The table below lists the electron affinity, ionisation energy and band gap of 8 single layers, all calculated with LDA in VASP. These calculations start from structures that had already been relaxed with another method, PBE+D3(BJ).

```
crystal   electron affinity (eV)  ionisation energy (eV)  band gap (eV)
SnSe2                      5.520                     6.2           0.64
SnS2                       5.516                     6.9           1.40
PtS2                       4.821                     6.5           1.73
Bi3SbTe6                   4.631                     5.5           0.83
Sb2Te3                     4.317                     5.0           0.72
SiGeP2                     4.225                     5.8           1.62
AsI3                       4.223                     6.4           2.14
As2S3                      4.083                     6.0           1.89
```

Crystals with a larger band gap tend to have a smaller electron affinity, though not in every case. Compare SnS2 with Sb2Te3. SnS2 has a larger band gap, 1.40 eV against 0.72 eV, and still its electron affinity, at 5.516 eV, is larger than that of Sb2Te3, at 4.317 eV. No crystal in the table exceeds the band gap of AsI3, at 2.14 eV, and none falls below that of SnSe2, at 0.64 eV. The 3 crystals that contain sulfur have a mean band gap of 1.67 eV, compared with 1.19 eV for the rest.